The defect formation energy, outward shift of the neighbours and maximum shift of a host atom below were calculated for 14 point defects in crystals that contain tantalum with PBE, using Quantum ESPRESSO.

```json
[
  {"crystal": "Ta5MoN6", "crystal structure": "P-31m", "defect": "Ta vacancy (site 1 of 3), cell of 35 atoms", "defect formation energy (eV)": 1.7, "mean outward shift of neighbours (Å)": 0.05, "max. shift of a host atom (Å)": 0.157},
  {"crystal": "HfTa3C4", "crystal structure": "Pm-3m", "defect": "Hf-on-Ta antisite, cell of 32 atoms", "defect formation energy (eV)": -0.8, "mean outward shift of neighbours (Å)": 0.03, "max. shift of a host atom (Å)": 0.027},
  {"crystal": "YTaO4", "crystal structure": "P2/c", "defect": "Y vacancy, cell of 23 atoms", "defect formation energy (eV)": 14.2, "mean outward shift of neighbours (Å)": 0.16, "max. shift of a host atom (Å)": 0.291},
  {"crystal": "TiTaAl6", "crystal structure": "P4/mmm", "defect": "Ti vacancy, cell of 31 atoms", "defect formation energy (eV)": 2.6, "mean outward shift of neighbours (Å)": -0.01, "max. shift of a host atom (Å)": 0.118},
  {"crystal": "Ta2NbN3", "crystal structure": "P-6", "defect": "Nb-on-Ta antisite (6-fold site), cell of 36 atoms", "defect formation energy (eV)": 0.0, "mean outward shift of neighbours (Å)": 0.01, "max. shift of a host atom (Å)": 0.010},
  {"crystal": "TiTa3C4", "crystal structure": "Pm-3m", "defect": "C vacancy (next to 6 Ta), cell of 31 atoms", "defect formation energy (eV)": 0.5, "mean outward shift of neighbours (Å)": 0.09, "max. shift of a host atom (Å)": 0.091},
  {"crystal": "LiTaO3", "crystal structure": "R3c", "defect": "Ta vacancy, cell of 39 atoms", "defect formation energy (eV)": 17.7, "mean outward shift of neighbours (Å)": 0.27, "max. shift of a host atom (Å)": 0.862},
  {"crystal": "Ta3NbO10", "crystal structure": "Pm", "defect": "O vacancy (site 2 of 10), cell of 27 atoms", "defect formation energy (eV)": 5.5, "mean outward shift of neighbours (Å)": 0.07, "max. shift of a host atom (Å)": 0.287},
  {"crystal": "Ba2TaBiO6", "crystal structure": "I4/m", "defect": "O vacancy (5-fold site), cell of 29 atoms", "defect formation energy (eV)": 4.6, "mean outward shift of neighbours (Å)": 0.09, "max. shift of a host atom (Å)": 0.274},
  {"crystal": "Na2TaZnO4", "crystal structure": "P-6m2", "defect": "Ta vacancy, cell of 31 atoms", "defect formation energy (eV)": 3.2, "mean outward shift of neighbours (Å)": 0.74, "max. shift of a host atom (Å)": 1.552},
  {"crystal": "Ta6InPb", "crystal structure": "Pm-3", "defect": "In-on-Pb antisite, cell of 32 atoms", "defect formation energy (eV)": -0.6, "mean outward shift of neighbours (Å)": -0.03, "max. shift of a host atom (Å)": 0.033},
  {"crystal": "TaN", "crystal structure": "WC type", "defect": "Ta vacancy, cell of 35 atoms", "defect formation energy (eV)": 1.1, "mean outward shift of neighbours (Å)": 0.10, "max. shift of a host atom (Å)": 0.154},
  {"crystal": "ScTaO4", "crystal structure": "Cmmm", "defect": "Sc-on-Ta antisite, cell of 24 atoms", "defect formation energy (eV)": 3.2, "mean outward shift of neighbours (Å)": 0.10, "max. shift of a host atom (Å)": 0.127},
  {"crystal": "Li2TaNbO6", "crystal structure": "R3", "defect": "Li vacancy (site 1 of 2), cell of 39 atoms", "defect formation energy (eV)": 5.0, "mean outward shift of neighbours (Å)": 0.11, "max. shift of a host atom (Å)": 0.133}
]
```

The maximum shift of a host atom is mostly larger where the outward shift of the neighbours is larger. Compare the Li vacancy in Li2TaNbO6 with the O vacancy in Ta3NbO10. With 0.11 Å, the Li vacancy in Li2TaNbO6 has the larger outward shift of the neighbours (against 0.07 Å), yet its maximum shift of a host atom of 0.133 Å is smaller than the 0.287 Å of the O vacancy in Ta3NbO10. A further exception is the Sc-on-Ta antisite in ScTaO4 against the Ta vacancy in Ta5MoN6: its outward shift of the neighbours is larger (0.10 Å against 0.05 Å), but its maximum shift of a host atom is smaller (0.127 Å against 0.157 Å).

All defects are neutral, with energies referring to atoms exchanged with the pure elements.